Here I collect 6 crystals of space group Fm-3m that contain iodine and give their effective electron mass, lattice parameter a, minimum direct gap and density, each calculated with r2SCAN using the unnamed code.

| crystal | electron mass (mₑ) | a (Å) | minimum direct gap (eV) | density (g/cm³) |
|---|---|---|---|---|
| LiTl2SbI6 | 0.4 | 11.7739 | 2.4 | 5.29 |
| K2LiSbI6 | 0.4 | 11.8894 | 2.4 | 3.83 |
| Cs2GePbI6 | 0.1 | 12.2697 | 1.2 | 4.70 |
| Rb2LiSbI6 | 0.4 | 11.9319 | 2.4 | 4.15 |
| Cs2PtI6 | 0.4 | 11.5669 | 0.8 | 5.25 |
| Cs2LiSbI6 | 0.4 | 12.0097 | 2.4 | 4.43 |

As a tendency, the lattice parameter a falls as the effective electron mass rises in this table.

Not all of these crystals are known to be makeable, and calculations of this kind cannot settle that. Some exist only on paper.